For 7 crystals that contain ruthenium, the densities of states near the Fermi level were calculated with vdW-DF-cx. The calculations were run in SIESTA, and the results are collected in the table below. The crystal structures had been relaxed with r2SCAN before these calculations. Unlike the other columns, the mean atomic mass comes from the formula alone. Not all of these crystals are necessarily possible to make. Calculations of this kind cannot show this, and some crystals exist only on paper.

```
crystal,DOS within 0.2 eV of the Fermi level (states/eV per atom),mean atomic mass (u)
RuMo (C2),0.97,98.5
VRu (Imma),0.92,76.0
IrRu3 (P-3m1),0.84,123.9
RuWN (P4/nmm),0.71,99.6
FeRuBi2O6 (R3),0.64,67.1
Sc2FeRuO6 (R3),0.57,34.3
TiRuCN (P6_3mc),0.44,43.7
```

The density of states near the Fermi level ranges from 0.44 states/eV per atom for TiRuCN to 0.97 states/eV per atom for RuMo. The density of states near the Fermi level and the mean atomic mass tend to increase together. The tendency does not hold for RuMo and IrRu3. Of the two, RuMo has the higher density of states near the Fermi level, at 0.97 states/eV per atom compared with 0.84 states/eV per atom. Its mean atomic mass, however, is lower: 98.5 u compared with 123.9 u.